Band gap, effective electron mass and lattice parameter a for crystals of space group I-42d

The table lists band gap, effective electron mass and lattice parameter a for 7 crystals of space group I-42d, calculated with mBEEF in VASP 6.6.1. The mean atomic mass is derived from the formula alone.

| crystal | mean atomic mass (u) | band gap (eV) | electron mass (mₑ) | a (Å) |
|---|---|---|---|---|
| CdSiSb2 | 96.00 | 0.55 | 0.043 | 6.31 |
| Ga2GeSe | 72.76 | 0.69 | 0.046 | 5.73 |
| Ga2GeS | 61.03 | 1.07 | 0.081 | 5.59 |
| CdSiAs2 | 72.58 | 1.17 | 0.082 | 5.91 |
| AgGaS2 | 60.43 | 1.65 | 0.196 | 5.74 |
| LiGaSe2 | 58.65 | 2.82 | 0.328 | 5.85 |
| ZnBeS2 | 34.63 | 3.95 | 0.420 | 5.18 |

Band gap and effective electron mass put the crystals in identical order.